# Comparing surface energy, electron affinity and ionisation energy across films with (100) faces

All values in the table are calculated results: the surface energy, electron affinity and ionisation energy of 15 films with (100) faces, obtained with r2SCAN in the unnamed plane-wave code.

```
crystal          crystal structure    film  surface energy (J/m²)  electron affinity (eV)  ionisation energy (eV)
SnSiO4(100)                    I-4   7.9 Å                   0.45                    4.96                   8.764
MgTaNbO6(100)              P-42_1m   4.7 Å                   1.12                    4.75                   8.281
HfO2(100)                   P2_1/c   5.0 Å                   1.78                    3.48                   7.634
CaLi2SiO4(100)               I-42m  10.0 Å                   1.15                    2.69                   7.103
ZnGeO3(100)                   Pnma   5.1 Å                   1.12                    4.61                   6.605
Sr2TaGaO6(100)                I4/m   8.3 Å                   1.45                    2.50                   6.054
SrZrTiPbO6(100)                I-4  11.4 Å                   1.14                    3.15                   6.043
Na3VO4(100)                  I-42m  10.0 Å                   0.81                    2.26                   5.559
Zn2CdTe3(100)                I-4m2   6.6 Å                   0.31                    3.53                   5.410
Cd2SeS(100)                 P4/nmm   4.0 Å                   0.46                    4.17                   5.386
Si2Ge3C(100)                  Imm2   3.6 Å                   0.90                    4.20                   5.208
Mg3Zn2O5(100)                 C2/m  12.9 Å                   2.86                    5.01                   5.032
ZrO2(100)                 P4_2/nmc   5.4 Å                   1.87                    1.92                   5.001
Ba2ZrO4(100)                I4/mmm   8.3 Å                   0.93                    0.69                   3.919
Sr2MgSb2(100)               Cmc2_1   4.7 Å                   0.72                    2.97                   3.790
```

Looking at the surface energy, the two ends are Mg3Zn2O5(100) (2.86 J/m²) and Zn2CdTe3(100) (0.31 J/m²). Comparing the surface energy with the electron affinity does not show a clear pattern for these crystals.